# Calculated effective hole mass and transverse speed of sound for crystals of two elements

Table of effective hole mass and transverse speed of sound for 8 crystals of two elements. The calculations were done in SIESTA 5.4.2 with AM05.

```
crystal  structure  hole mass (mₑ)  transverse speed of sound (km/s)
PbS      rock salt             0.1                              2.05
InP       wurtzite             0.1                              2.63
SiO2        rutile             1.2                              6.99
CaO      rock salt             0.8                              4.88
GaN       wurtzite             0.4                              4.15
AlSb      wurtzite             0.2                              2.66
AlN       wurtzite             0.6                              6.07
SrO      rock salt             0.8                              3.51
```

There is a general tendency for a higher transverse speed of sound to come with a larger effective hole mass. Compare AlN with SrO: transverse speed of sound is 6.07 km/s and 3.51 km/s, effective hole mass is 0.6 mₑ and 0.8 mₑ. So AlN has the higher transverse speed of sound but the smaller effective hole mass. Among the crystals, 3 contain oxygen. Their mean transverse speed of sound is 5.13 km/s, against 3.51 km/s for the remaining ones.